For 8 elemental crystals, the Fermi velocity, volume per atom and density were calculated at the rSCAN level using GPAW. The results are collected in the following table.

| crystal | structure | mean Fermi velocity (×10⁵ m/s) | volume per atom (Å³) | density (g/cm³) |
|---|---|---|---|---|
| Li | hcp | 8.3 | 21.24 | 0.5 |
| Ru | bcc | 3.9 | 13.93 | 12.1 |
| Pd | fcc | 2.9 | 14.99 | 11.8 |
| Ta | hcp | 5.1 | 18.48 | 16.3 |
| Ge | Pm-3m | 14.6 | 19.16 | 6.3 |
| Ti | bcc | 3.0 | 17.06 | 4.7 |
| In | fcc | 15.1 | 26.18 | 7.3 |
| Mg | hcp | 9.4 | 22.63 | 1.8 |

The Fermi velocity is highest for In and lowest for Pd, at 15.1 ×10⁵ m/s and 2.9 ×10⁵ m/s respectively. Crystals with a larger volume per atom tend to have a higher Fermi velocity as well. The trend does not hold for every pair. Li has the larger volume per atom (21.24 Å³ against 19.16 Å³), yet its Fermi velocity is lower than that of Ge (8.3 ×10⁵ m/s against 14.6 ×10⁵ m/s).